**Crystals of space group P4mm: effective hole mass and density**

The table below lists the effective hole mass and density of 6 crystals of space group P4mm. All values were calculated with PBE in Quantum ESPRESSO 7.5. These results do not show whether each crystal can be produced in practice, and some of the structures exist only on paper.

| crystal | hole mass (mₑ) | density (g/cm³) |
|---|---|---|
| Ti2SnPbO6 | 0.6 | 6.131 |
| Mg2ZnCdO4 | 0.7 | 5.461 |
| Li2Be2GeS | 0.5 | 2.714 |
| Tl2BrCl | 0.5 | 6.960 |
| Sr2H2BrCl | 0.9 | 3.818 |
| ZrTi2Pb3O9 | 0.6 | 7.317 |

For this set of crystals, the effective hole mass does not follow the density in any obvious way. Looking at the density, the two ends of the range are ZrTi2Pb3O9 with 7.317 g/cm³ and Li2Be2GeS with 2.714 g/cm³. The 3 crystals that contain oxygen have a mean density of 6.303 g/cm³, while the others have a mean density of 4.497 g/cm³.